Values of maximum zone-centre phonon frequency without LO shift, density, bulk modulus and Young's modulus for 14 crystals of two elements. They were calculated in SevenNet with SevenNet-l3i5.

| crystal | max. phonon at Γ, no LO shift (cm⁻¹) | density (g/cm³) | bulk modulus (GPa) | Young's modulus (GPa) |
|---|---|---|---|---|
| FeCo3 (Cu3Au type) | 272 | 8.65 | 212.84 | 200.02 |
| Ta6Nb (C2/m) | 170 | 15.26 | 193.77 | 55.39 |
| Ni3Bi4 (C2/m) | 152 | 11.35 | 80.85 | 58.56 |
| Li2La (cubic Laves) | 378 | 3.22 | 23.77 | 9.70 |
| Ta4C5 (I4/m) | 689 | 11.84 | 265.74 | 386.65 |
| Co5B2 (C2/c) | 616 | 8.14 | 242.78 | 217.70 |
| La2O3 (P-3m1) | 430 | 6.52 | 111.61 | 87.24 |
| LaS (rock salt) | 245 | 5.59 | 83.42 | 79.40 |
| HfCo3 (Cu3Au type) | 215 | 11.38 | 177.25 | 105.57 |
| Co4Pd (Cmcm) | 291 | 9.41 | 209.84 | 146.25 |
| RuW7 (Im-3m) | 213 | 17.93 | 322.13 | 250.12 |
| CuIr (P4/mmm) | 193 | 15.64 | 217.50 | 87.58 |
| Mg2Si (antifluorite) | 197 | 1.98 | 57.48 | 65.42 |
| NiMo (P2/m) | 267 | 9.65 | 238.06 | 127.81 |

There is a tendency here. Crystals with a higher bulk modulus usually have a higher Young's modulus. Ta6Nb goes against this: its bulk modulus is higher than that of LaS (193.77 GPa against 83.42 GPa), yet its Young's modulus is lower (55.39 GPa against 79.40 GPa).